Table of films that contain zirconium with their ionisation energy and mean nearest-neighbour distance

Here are 11 films that contain zirconium with their ionisation energy and mean nearest-neighbour distance. The values come from PBE calculations run in CP2K 2026.2.

| crystal | crystal structure | film | ionisation energy (eV) | mean nearest-neighbour distance (Å) |
|---|---|---|---|---|
| ZrSe2(100) | Pca2_1 | 13.3 Å | 4.2 | 2.61 |
| ZrHfSe2O2(010) | – | 7 Å, Se at the surface | 4.6 | 2.24 |
| Zr3Se2O4(100) | – | 7 Å, Se at the surface | 5.4 | 2.18 |
| Zr3S2O4(100) | – | 7 Å, S at the surface | 6.7 | 2.15 |
| ZrO2(100) | – | 9 Å, Zr at the surface | 5.1 | 2.07 |
| ZrHfO4(100) | Pmmn | 5.4 Å | 4.9 | 2.06 |
| Zr3Ti2O10(100) | – | 9 Å, Ti at the surface | 6.0 | 1.98 |
| ZrTiO4(001) | P2/c | 10.2 Å | 6.2 | 1.93 |
| ZrHfTi2O8(100) | Imm2 | 10.1 Å | 7.2 | 1.92 |
| ZrGeO4(001) | I4_1/a | 5.3 Å | 7.4 | 1.86 |
| ZrSiO4(001) | I4_1/a | 5.3 Å | 7.5 | 1.74 |

Crystals with a higher ionisation energy mostly have a smaller mean nearest-neighbour distance, though not in every case. One exception is Zr3Se2O4(100) compared with ZrHfO4(100): the ionisation energy of Zr3Se2O4(100) is higher (5.4 eV against 4.9 eV), but its mean nearest-neighbour distance is larger, at 2.18 Å against 2.06 Å. Averaged over the 3 crystals that contain selenium, the ionisation energy is 4.7 eV, compared with 6.4 eV for the others.